**Calculated mean nearest-neighbour distance and density of crystals of space group Immm**

For this exercise, 12 crystals of space group Immm were calculated with PET-OMAD-S in UPET, and the table gives their mean nearest-neighbour distance and density. Unlike the other columns, the mean atomic mass comes straight from the formula and not from the calculations.

| crystal | mean nearest-neighbour distance (Å) | mean atomic mass (u) | density (g/cm³) |
|---|---|---|---|
| K2PdS2 | 2.70 | 50 | 3.51 |
| K2PdSe2 | 2.82 | 69 | 4.32 |
| K2PdO2 | 2.32 | 43 | 4.52 |
| Al2Cu | 2.66 | 39 | 4.58 |
| Mg2ZnO3 | 2.11 | 27 | 4.72 |
| CsO | 2.19 | 74 | 4.92 |
| MgCd2S3 | 2.64 | 58 | 5.03 |
| Co2NiSi6 | 2.30 | 38 | 5.06 |
| Ge3SnO8 | 1.90 | 39 | 6.35 |
| VW2Si6 | 2.56 | 65 | 8.27 |
| Pb3Te2Se | 3.12 | 159 | 8.32 |
| K2Au3 | 2.97 | 134 | 8.44 |

On the whole, a higher mean atomic mass goes with a larger mean nearest-neighbour distance in this table. Check CsO and Al2Cu for yourself. CsO has the higher mean atomic mass (74 u, against 39 u for Al2Cu), yet its mean nearest-neighbour distance (2.19 Å) is smaller than that of Al2Cu (2.66 Å). Of the crystals in the table, Pb3Te2Se has the largest mean nearest-neighbour distance, 3.12 Å, and Ge3SnO8 the smallest, 1.90 Å. When one element is replaced by the one below it in the periodic table, the mean nearest-neighbour distance goes up each time (K2PdO2 2.32 Å, K2PdS2 2.70 Å, K2PdSe2 2.82 Å).